## Table of density of states near the Fermi level and work function for a set of films that contain aluminium

This report covers 13 films that contain aluminium. Their density of states near the Fermi level and work function were obtained from LDA calculations carried out in SIESTA 5.4.2 and are given in the following table. All calculations start from structures that had previously been relaxed with PBE.

```
crystal           crystal structure                    film  DOS within 0.2 eV of the Fermi level (states/eV per atom)  work function (eV)
AlPt(101)                    P4/mmm                  12.8 Å                                                      0.281                 5.0
Al6Co(001)                     Immm                   9.8 Å                                                      0.316                 4.1
Al3CuPt(11-20)                 P3m1                   6.4 Å                                                      0.336                 4.6
Li9Al4(100)                     P-1                  13.0 Å                                                      0.405                 3.4
AlRh(110)                 CsCl type                   8.5 Å                                                      0.428                 4.9
Li3Al2(0001)                   R-3m                  14.1 Å                                                      0.472                 4.0
Al2Ni(001)                     Immm                  16.0 Å                                                      0.475                 4.0
AlNi(110)                 CsCl type                  10.2 Å                                                      0.498                 4.8
MnAlAu2(110)                Heusler                   6.8 Å                                                      0.499                 4.8
Ba6AlSn2As3(010)                  –  8 Å, Sn at the surface                                                      0.774                 2.4
Hf2AlNi2(100)                P4/mbm                  10.5 Å                                                      0.818                 3.5
Ba6AlGa2As3(010)                  –  8 Å, Ga at the surface                                                      0.891                 2.0
Ba2AlAs(010)                      –  8 Å, Al at the surface                                                      0.931                 2.0
```

A higher density of states near the Fermi level is, for the most part, accompanied by a smaller work function. The comparison of MnAlAu2(110) with Li9Al4(100) runs against this tendency. Although the density of states near the Fermi level of MnAlAu2(110) is higher, at 0.499 states/eV per atom compared with 0.405 states/eV per atom, its work function of 4.8 eV is larger than the 3.4 eV of Li9Al4(100). Of the crystals in the table, Ba2AlAs(010) has the highest density of states near the Fermi level, at 0.931 states/eV per atom, and AlPt(101) the lowest, at 0.281 states/eV per atom.